We calculated the band gap and electron affinity of 9 films that contain gallium with vdW-DF, using SIESTA 5.4.2. The results are listed below. Before the calculations, each structure was relaxed using PBE.

| crystal | crystal structure | film | band gap (eV) | electron affinity (eV) |
|---|---|---|---|---|
| AlGa4As5(010) | Cm | 6.1 Å | 0.5 | 4.6 |
| AgGaS2(110) | I-42d | 8.2 Å | 1.8 | 4.2 |
| Ga2In3As4P(11-20) | R3m | 4.2 Å | 1.7 | 3.6 |
| Al6Ga4As5P5(100) | – | 8 Å, P at the surface | 1.4 | 4.0 |
| Ga2SbP(11-20) | R3m | 4.1 Å | 1.5 | 3.6 |
| GaN(110) | zinc blende | 6.4 Å | 1.6 | 4.3 |
| Al3Ga2As5(100) | – | 8 Å, As at the surface | 1.4 | 3.9 |
| Al6Ga4Sb5As5(100) | – | 8 Å, Sb at the surface | 0.8 | 3.8 |
| AlGaO3(100) | C2/m | 11.8 Å | 3.1 | 3.9 |

In this table the band gap and the electron affinity show no clear relation. The mean electron affinity is 3.7 eV among the 3 crystals that contain phosphorus and 4.1 eV among the rest.